### Point defects in crystals that contain silicon and their distance to the site's neighbours and change in volume per atom

For 13 point defects in crystals that contain silicon, the table gives the distance to the site's neighbours and change in volume per atom. These values come from calculations with SevenNet-l3i5, carried out in SevenNet.

| crystal | crystal structure | defect | mean distance to neighbours (Å) | change in volume (%) |
|---|---|---|---|---|
| SrSiO3 | C2/c | B-doped, cell of 30 atoms | 1.4835 | −1.6 |
| Si2GeC | Cm | 12.5% N | 2.0386 | 0.5 |
| AlCo4SiO8 | F-43m | Sn-doped, cell of 28 atoms | 2.0887 | 5.0 |
| Mg2SiGeN4 | Pc | 6.25% S | 2.1942 | 4.9 |
| Si3Ge2SnN8 | C2/m | 12.5% In | 2.1942 | 1.2 |
| TiSiC2 | P3m1 | P-doped, −1.5% biaxial strain in the (0001) plane, cell of 32 atoms | 2.2608 | 2.4 |
| SiGe3 | Pmm2 | Al-doped, −3% biaxial strain in the (100) plane, cell of 64 atoms | 2.4432 | 0.1 |
| FeSi | P2_13 | Co-doped, cell of 32 atoms | 2.5426 | −0.1 |
| NbNiSi | half-Heusler | Pt-doped, cell of 24 atoms | 2.5434 | 1.6 |
| Si9Ge5 | R3m | 3.7% Sb | 2.6097 | 1.3 |
| Si4GeSn3 | Cm | Sb-doped, cell of 32 atoms | 2.6806 | 1.5 |
| PdPtSi2 | Pmn2_1 | Au-doped, cell of 32 atoms | 2.7556 | 1.0 |
| Li2Si | R-3m | 25% Ag | 2.8832 | 0.3 |

Of all the crystals listed, Li2Si with 25% Ag has the largest distance to the site's neighbours (2.8832 Å) and B-doped SrSiO3 the smallest (1.4835 Å). Between the distance to the site's neighbours and the change in volume per atom there is no clear relation in this table.